# Data set on crystals that contain titanium, with maximum atomic spin moments

This entry records maximum atomic spin moments of 10 crystals that contain titanium. The values were calculated with r2SCAN, using the unnamed code. Before these calculations, the structures had been relaxed with PBE. The mean atomic mass needed no calculation beyond the formula.

| crystal | structure | mean atomic mass (u) | max. spin moment of an atom (μB) |
|---|---|---|---|
| TiVO4 | Pc | 27.13 | 0.81 |
| TiVO4 | Imm2 | 27.13 | 0.83 |
| TiVO4 | I4_1md | 27.13 | 0.82 |
| TiV3O8 | Immm | 27.39 | 0.88 |
| YTiAl2O6 | P4/mmm | 28.67 | 1.00 |
| TiCoO3 | R-3 | 30.96 | 2.54 |
| Ca2TiRuO6 | I4/m | 32.51 | 1.13 |
| TiRuO4 | Cmmm | 35.49 | 1.15 |
| BaSrTiRuO6 | F-43m | 46.99 | 1.13 |
| Ti2MnCo | P4/mmm | 52.40 | 1.03 |

A tendency showed between mean atomic mass and maximum atomic spin moment: the two mostly rose together. The comparison of Ti2MnCo with TiCoO3 ran the other way. With 52.40 u against 30.96 u, Ti2MnCo had the higher mean atomic mass, yet its maximum atomic spin moment of 1.03 μB was smaller than the 2.54 μB of TiCoO3.

The maximum atomic spin moment ranged from 0.81 μB for TiVO4 (Pc) to 2.54 μB for TiCoO3. A mean maximum atomic spin moment of 0.83 μB was found for the 4 crystals that contain vanadium, and of 1.33 μB for the others.